# Band gap and effective electron mass of crystals that contain rubidium

This table gives calculated values of the band gap and effective electron mass for 10 crystals that contain rubidium. The calculations used PBE as implemented in SIESTA. All structures used here had previously been relaxed with PBEsol.

| crystal | band gap (eV) | electron mass (mₑ) |
|---|---|---|
| RbLaHf2O6 (P4/mmm) | 3.39 | 0.555 |
| RbLuS2 (R-3m) | 2.12 | 0.475 |
| CsRbPb2IBr2Cl3 (Pmm2) | 1.63 | 0.242 |
| Rb2KCrF6 (Fm-3m) | 2.54 | 2.567 |
| RbScH8N4 (P4/n) | 3.20 | 0.475 |
| Rb2Pb2IBr2Cl3 (Pmm2) | 1.67 | 0.233 |
| RbAlH8N4 (P4/n) | 3.40 | 0.418 |
| RbInH8N4 (P4/n) | 2.58 | 0.422 |
| RbGaH8N4 (P4/n) | 3.28 | 0.414 |
| Rb4PdPt (R-3m) | 0.88 | 0.429 |

The effective electron mass does not follow the band gap in any clear way for these crystals. Band gaps calculated with PBE are usually smaller than measured ones.